This table holds 10 crystals that contain vanadium. The Poisson's ratio, formation energy, mean nearest-neighbour distance and transverse speed of sound shown for each were calculated with PBEsol in VASP.

| crystal | structure | Poisson's ratio | formation energy (eV/atom) | mean nearest-neighbour distance (Å) | transverse speed of sound (km/s) |
|---|---|---|---|---|---|
| NbVCN | P-6m2 | 0.33 | -0.7687 | 2.04 | 4.065 |
| NbVBi2O8 | I-4m2 | 0.37 | -2.0788 | 1.88 | 2.309 |
| V4Co4Si3Ge | P-43m | 0.28 | -0.5716 | 2.32 | 4.126 |
| V3CN2 | Amm2 | 0.27 | -0.8370 | 1.93 | 5.222 |
| VW3 | Fm-3m | 0.31 | -0.0887 | 2.69 | 2.778 |
| TaNb2VN4 | Pmm2 | 0.22 | -1.3447 | 2.16 | 4.947 |
| BiVO4 | P4/nbm | 0.34 | -1.9974 | 1.85 | 2.582 |
| VWC2 | Pmm2 | 0.26 | -0.1645 | 2.14 | 4.276 |
| ZrTiVN3 | I4mm | 0.26 | -1.6219 | 2.05 | 4.957 |
| VInFe2 | Heusler | 0.32 | 0.0306 | 2.55 | 3.139 |

On the whole, Poisson's ratio falls as transverse speed of sound rises in this table, though not in every case. Not every pair fits. The Poisson's ratio of NbVCN is higher than that of VW3 (0.33 against 0.31), although the transverse speed of sound of NbVCN is higher (4.065 km/s against 2.778 km/s). The highest transverse speed of sound in the table belongs to V3CN2 (5.222 km/s), the lowest to NbVBi2O8 (2.309 km/s).

Keep in mind that these calculations say nothing about whether each crystal can actually be made. Some are known only on paper.